# Calculated density of states near the Fermi level, minimum optical phonon frequency and bulk modulus across crystals of space group P-6m2

Covered here: 8 crystals of space group P-6m2, each with its density of states near the Fermi level, minimum optical phonon frequency and bulk modulus as calculated by r2SCAN in the unnamed plane-wave code.

```
crystal	DOS within 0.2 eV of the Fermi level (states/eV per atom)	min. optical phonon at Γ (cm⁻¹)	bulk modulus (GPa)
LiMg7	0.35	106	36.2
LaPtSb	0.37	-39	95.7
NbAlMoC	0.40	82	192.9
Cu3Ag3Sn2	0.25	53	102.2
Hf3MoN4	0.48	63	288.2
W2MoN3	0.53	85	372.9
ZrNb2MoN4	0.40	105	315.0
HfNb3N4	0.19	94	316.4
```

Here, minimum optical phonon frequency and bulk modulus show no consistent connection. Close in minimum optical phonon frequency, at 106 cm⁻¹ and 105 cm⁻¹, the crystals LiMg7 and ZrNb2MoN4 still differ markedly in bulk modulus, with 36.2 GPa and 315.0 GPa.

A negative phonon frequency in the table represents an imaginary frequency. This shows that the structure is not stable in its present form.